Results table: band gaps of crystals of space group R3m

The table below lists the band gaps of 7 crystals of space group R3m, calculated with revPBE in FLEUR. The crystal structures had been relaxed with PBE+D3(BJ) before these calculations. Mean atomic mass in the table comes from the chemical formula, not from the calculations.

```json
[
  {"crystal": "ReTeS", "band gap (eV)": 0.00, "mean atomic mass (u)": 115.29},
  {"crystal": "WTeS", "band gap (eV)": 0.54, "mean atomic mass (u)": 114.50},
  {"crystal": "MoTeS", "band gap (eV)": 0.36, "mean atomic mass (u)": 85.20},
  {"crystal": "ScBiTe2S", "band gap (eV)": 0.34, "mean atomic mass (u)": 108.24},
  {"crystal": "WTeSe", "band gap (eV)": 0.75, "mean atomic mass (u)": 130.14},
  {"crystal": "ZnSiN2", "band gap (eV)": 0.75, "mean atomic mass (u)": 30.37},
  {"crystal": "Bi2Sb2Se3S3", "band gap (eV)": 0.35, "mean atomic mass (u)": 99.46}
]
```

Close in mean atomic mass (115.29 u vs. 114.50 u), ReTeS and WTeS still differ clearly in band gap: 0.00 eV against 0.54 eV. In this set, knowing the mean atomic mass of a crystal says little about its band gap.